# Properties of crystals of space group Pm that contain arsenic: density, lattice parameter a and lattice parameter b

For 8 crystals of space group Pm that contain arsenic, the density, lattice parameter a and lattice parameter b were computed with HSE06 using VASP, and the results are given in the table.

| crystal | density (g/cm³) | a (Å) | b (Å) |
|---|---|---|---|
| Bi3As5Te6 | 7.07 | 7.19 | 4.1527 |
| Bi2SbAs5Te6 | 6.79 | 7.13 | 4.1316 |
| BiSb2As5Te6 | 6.54 | 7.10 | 4.1121 |
| Sb3As5Te6 | 6.26 | 7.05 | 4.0970 |
| Sc2AlGa4InAs8 | 4.60 | 6.83 | 4.1004 |
| Sc3AlGa4As8 | 4.30 | 6.82 | 4.1010 |
| ScAlGa4In2As8 | 4.90 | 6.80 | 4.1122 |
| AlGa4In3As8 | 5.20 | 6.79 | 4.1166 |

As a rule, though with some exceptions, the density is higher for crystals whose lattice parameter a is larger. The tendency does not hold for Sc2AlGa4InAs8 and AlGa4In3As8: Sc2AlGa4InAs8 has the larger lattice parameter a of the two, 6.83 Å against 6.79 Å, but its density, 4.60 g/cm³, is lower than that of AlGa4In3As8, 5.20 g/cm³. Of the crystals listed, Bi3As5Te6 has the largest lattice parameter a, at 7.19 Å, and AlGa4In3As8 has the smallest, at 6.79 Å. Separating the 4 crystals that contain tellurium from the rest gives mean lattice parameter a values of 7.12 Å and 6.81 Å respectively.